**Crystals of space group P-3m1: mean nearest-neighbour distance and density**

For 10 crystals of space group P-3m1, mean nearest-neighbour distance and density were calculated with SevenNet-0 using SevenNet 0.13.0. The results are given below. Mean atomic masses are derived from the formulas, not from the calculations.

```
crystal	mean nearest-neighbour distance (Å)	mean atomic mass (u)	density (g/cm³)
In6Au2Sn	2.927	133.51	8.2
In2Au3	2.834	164.11	12.2
In3Pt2	2.769	146.92	11.7
HfTaC2	2.293	95.87	12.9
Zr2TiC3	2.288	44.39	6.0
BaSr2Zr3O9	2.263	48.68	5.4
Ba3SrNb2O9	2.197	55.29	5.6
Nb3SnPb2O9	2.192	63.72	7.6
VWN2	2.118	65.70	11.5
HfGeO4	1.815	52.52	3.4
```

The density ranges from 3.4 g/cm³ for HfGeO4 to 12.9 g/cm³ for HfTaC2. Crystals with a higher density tend to have a higher mean atomic mass as well. HfTaC2 and In3Pt2 do not follow this tendency. HfTaC2 has the higher density (12.9 g/cm³ against 11.7 g/cm³), but its mean atomic mass is lower (95.87 u against 146.92 u). Its heavier atoms would make In3Pt2 denser than HfTaC2 if both packed equally tightly. They do not: the volume per atom of In3Pt2 is 20.902 Å³, that of HfTaC2 12.309 Å³, and this is what makes In3Pt2 the less dense crystal. The mean density is 5.5 g/cm³ among the 4 crystals that contain oxygen and 10.4 g/cm³ among the rest. In3Pt2 and VWN2 have nearly the same density (11.7 g/cm³ and 11.5 g/cm³) but clearly different mean atomic masses (146.92 u and 65.70 u). Calculations of this type leave open whether these crystals can all be made. Some of them have so far existed only on paper.